Minimum direct gap, surface energy and ionisation energy across films that contain hydrogen

Below are minimum direct gap, surface energy and ionisation energy of 13 films that contain hydrogen. All values come from PBEsol calculations in GPAW.

| crystal | crystal structure | film | minimum direct gap (eV) | surface energy (J/m²) | ionisation energy (eV) |
|---|---|---|---|---|---|
| CsHF2(100) | I4/mcm | 6.1 Å | 6.433 | 0.159 | 7.6 |
| NaBH4(001) | P4_2/nmc | 11.6 Å | 5.777 | 0.149 | 6.7 |
| LiAlH4(110) | P-43m | 8.5 Å | 3.970 | 0.232 | 6.5 |
| AlH3(11-20) | R-3c | 8.8 Å | 2.479 | 0.708 | 6.4 |
| Na2PtH6(110) | Fm-3m | 5.1 Å | 4.130 | 0.269 | 6.0 |
| Mg2OsH6(111) | Fm-3m | 11.5 Å | 3.245 | 0.550 | 5.2 |
| KHS(010) | P2_1/m | 4.9 Å | 3.228 | 0.222 | 5.0 |
| CaHF(110) | half-Heusler | 7.6 Å | 4.256 | 0.592 | 4.9 |
| SrH2(001) | Pnma | 7.2 Å | 2.995 | 0.617 | 4.3 |
| Rb2CaH4(001) | I4/mmm | 21.9 Å | 2.994 | 0.142 | 4.0 |
| Ca2HN(10-10) | P-3m1 | 6.0 Å | 1.985 | 0.520 | 3.6 |
| Ca3SnH2(110) | Cmcm | 20.7 Å | 0.207 | 0.888 | 2.9 |
| Y2H2C(11-20) | P-3m1 | 3.6 Å | 0.900 | 1.328 | 2.6 |

In most cases, the minimum direct gap increases as the ionisation energy does. AlH3(11-20) departs from this. Its ionisation energy is higher than that of CaHF(110) (6.4 eV against 4.9 eV), yet its minimum direct gap is smaller (2.479 eV against 4.256 eV). The largest minimum direct gap is found for CsHF2(100) and the smallest minimum direct gap for Ca3SnH2(110), at 6.433 eV and 0.207 eV.